The table below lists the calculated maximum gap near the Fermi level and maximum atomic spin moment of 9 point defects in crystals that contain tungsten. All values were obtained with PBE in CP2K. The crystal structures used here had been relaxed beforehand with a different method, PBEsol.

```
crystal    crystal structure                                                            defect  max. gap near the Fermi level (eV)  max. spin moment of an atom (μB)
WMoSe4                     –                                W vacancy, sheet, cell of 35 atoms                                 0.9                               0.0
MgZnW2O8                  P2                                         V-doped, cell of 24 atoms                                 2.5                               0.2
WSeS                       –                                  P-doped, sheet, cell of 36 atoms                                 1.5                               0.4
W3MoO12                 P4mm                                                           8.33% N                                 0.3                               0.5
Zr2WMoO10                 Cm                                                             10% N                                 0.5                               0.7
ZnCdW2O8                  P2                                  H interstitial, cell of 25 atoms                                 2.7                               0.8
SrWO4                 I4_1/a                                       W vacancy, cell of 23 atoms                                 1.9                               1.5
Sr2NiWO6                I4/m                                        Mo-doped, cell of 40 atoms                                 1.1                               1.6
W2MoS6                     –  Mo-on-S antisite (next to 2 Mo and 1 W), sheet, cell of 27 atoms                                 0.6                               2.2
```

Within this table, the maximum atomic spin moment and the maximum gap near the Fermi level show no clear relation to each other. The maximum atomic spin moment ranges from 0.0 μB for the W vacancy in WMoSe4 up to 2.2 μB for the Mo-on-S antisite in W2MoS6.